Table of density of states near the Fermi level and Fermi velocity, crystals of three elements

For 13 crystals of three elements, density of states near the Fermi level and Fermi velocity were calculated with LDA, using ABINIT 10.8.3. The results are tabulated below. Geometry came from a prior r2SCAN relaxation. The mass column is derived from the formula alone.

```json
[
  {"crystal": "ZnCuO2", "structure": "P3m1", "mean atomic mass (u)": 40, "DOS within 0.2 eV of the Fermi level (states/eV per atom)": 0.70, "mean Fermi velocity (×10⁵ m/s)": 2.10},
  {"crystal": "ZrTiN2", "structure": "R-3m", "mean atomic mass (u)": 42, "DOS within 0.2 eV of the Fermi level (states/eV per atom)": 0.40, "mean Fermi velocity (×10⁵ m/s)": 6.66},
  {"crystal": "TiNbN2", "structure": "R-3m", "mean atomic mass (u)": 42, "DOS within 0.2 eV of the Fermi level (states/eV per atom)": 0.43, "mean Fermi velocity (×10⁵ m/s)": 7.12},
  {"crystal": "TiNbN2", "structure": "Pmm2", "mean atomic mass (u)": 42, "DOS within 0.2 eV of the Fermi level (states/eV per atom)": 0.62, "mean Fermi velocity (×10⁵ m/s)": 2.80},
  {"crystal": "SiSnC2", "structure": "Pmm2", "mean atomic mass (u)": 43, "DOS within 0.2 eV of the Fermi level (states/eV per atom)": 0.32, "mean Fermi velocity (×10⁵ m/s)": 5.98},
  {"crystal": "MgSiAs2", "structure": "P3m1", "mean atomic mass (u)": 51, "DOS within 0.2 eV of the Fermi level (states/eV per atom)": 0.23, "mean Fermi velocity (×10⁵ m/s)": 2.81},
  {"crystal": "NbMoN2", "structure": "P-6m2", "mean atomic mass (u)": 54, "DOS within 0.2 eV of the Fermi level (states/eV per atom)": 0.45, "mean Fermi velocity (×10⁵ m/s)": 4.85},
  {"crystal": "TaSiC2", "structure": "P-4m2", "mean atomic mass (u)": 58, "DOS within 0.2 eV of the Fermi level (states/eV per atom)": 0.53, "mean Fermi velocity (×10⁵ m/s)": 4.03},
  {"crystal": "TaMoN2", "structure": "P-6m2", "mean atomic mass (u)": 76, "DOS within 0.2 eV of the Fermi level (states/eV per atom)": 0.46, "mean Fermi velocity (×10⁵ m/s)": 4.79},
  {"crystal": "WMoN2", "structure": "P-6m2", "mean atomic mass (u)": 77, "DOS within 0.2 eV of the Fermi level (states/eV per atom)": 0.53, "mean Fermi velocity (×10⁵ m/s)": 6.18},
  {"crystal": "TaNbSi2", "structure": "R-3m", "mean atomic mass (u)": 83, "DOS within 0.2 eV of the Fermi level (states/eV per atom)": 0.65, "mean Fermi velocity (×10⁵ m/s)": 4.90},
  {"crystal": "ZnCuTe2", "structure": "P3m1", "mean atomic mass (u)": 96, "DOS within 0.2 eV of the Fermi level (states/eV per atom)": 0.50, "mean Fermi velocity (×10⁵ m/s)": 4.63},
  {"crystal": "TaSn2B", "structure": "P3m1", "mean atomic mass (u)": 107, "DOS within 0.2 eV of the Fermi level (states/eV per atom)": 0.22, "mean Fermi velocity (×10⁵ m/s)": 3.04}
]
```

At the top of the Fermi velocity range is TiNbN2 (R-3m) with 7.12 ×10⁵ m/s. At the bottom is ZnCuO2 with 2.10 ×10⁵ m/s. Within these crystals, density of states near the Fermi level says little about Fermi velocity. Mean Fermi velocity: 5.40 ×10⁵ m/s for the 6 crystals that contain nitrogen, 3.93 ×10⁵ m/s for the rest.